The following table gives mean nearest-neighbour distance, ionisation energy, band gap and electron affinity for 6 films that contain silicon. Each value is a calculated one. The method is PBEsol, and the program is GPAW.

| crystal | crystal structure | film | mean nearest-neighbour distance (Å) | ionisation energy (eV) | band gap (eV) | electron affinity (eV) |
|---|---|---|---|---|---|---|
| Be3Si3SbP5(11-20) | – | 11 Å, Sb at the surface | 2.172 | 5.0 | 0.20 | 4.8 |
| TaSiC2(10-10) | P6_3mc | 5.5 Å | 1.915 | 5.2 | 0.19 | 5.0 |
| Be3Si3AsP5(11-20) | – | 11 Å, As at the surface | 2.162 | 5.2 | 0.16 | 5.0 |
| Si3GeF(010) | – | 13 Å, H-capped, F at the surface | 2.089 | 6.8 | 0.37 | 6.4 |
| SnSiO4(110) | C222_1 | 5.1 Å | 1.714 | 8.3 | 2.69 | 5.6 |
| SiGeO4(100) | P-42_1m | 6.5 Å | 1.772 | 8.5 | 2.98 | 5.6 |

The ionisation energy tends to follow the band gap. When the band gap is larger, the ionisation energy is mostly higher. An exception is Be3Si3SbP5(11-20). Its band gap of 0.20 eV is larger than the 0.16 eV of Be3Si3AsP5(11-20). Its ionisation energy of 5.0 eV is lower than the 5.2 eV of Be3Si3AsP5(11-20). The band gap ranges from 0.16 eV for Be3Si3AsP5(11-20) to 2.98 eV for SiGeO4(100).